# Longitudinal speed of sound and volume per atom of crystals of three elements

The table listed the longitudinal speed of sound and volume per atom of 12 crystals of three elements, calculated with PBEsol+D3 in GPAW.

<table>
<tr><th>crystal</th><th>structure</th><th>longitudinal speed of sound (km/s)</th><th>volume per atom (Å³)</th></tr>
<tr><td>CsNa2Bi</td><td>Heusler</td><td>2.5</td><td>32.7</td></tr>
<tr><td>CsCdBr3</td><td>cubic perovskite</td><td>3.4</td><td>32.4</td></tr>
<tr><td>CsGeBr3</td><td>cubic perovskite</td><td>3.4</td><td>32.2</td></tr>
<tr><td>In2BiAs</td><td>P-4m2</td><td>3.3</td><td>31.9</td></tr>
<tr><td>CsNa2Sb</td><td>Heusler</td><td>2.9</td><td>31.1</td></tr>
<tr><td>CsZnCl3</td><td>cubic perovskite</td><td>4.3</td><td>24.1</td></tr>
<tr><td>GaIn3P4</td><td>P-43m</td><td>5.1</td><td>23.6</td></tr>
<tr><td>GaInP2</td><td>P-4m2</td><td>5.4</td><td>22.5</td></tr>
<tr><td>Ga2AsP</td><td>P-4m2</td><td>5.5</td><td>21.4</td></tr>
<tr><td>Ga3InP4</td><td>P-43m</td><td>5.7</td><td>21.4</td></tr>
<tr><td>SiGeC6</td><td>P-4m2</td><td>11.9</td><td>8.2</td></tr>
<tr><td>GaB3N4</td><td>P-43m</td><td>11.7</td><td>7.2</td></tr>
</table>

The table showed a tendency for crystals of higher longitudinal speed of sound to have a smaller volume per atom. Compared with CsNa2Sb, CsCdBr3 had a higher longitudinal speed of sound, 3.4 km/s against 2.9 km/s, but a larger volume per atom, 32.4 Å³ against 31.1 Å³, contrary to the tendency. The highest longitudinal speed of sound was calculated for SiGeC6, at 11.9 km/s, and the lowest longitudinal speed of sound for CsNa2Bi, at 2.5 km/s.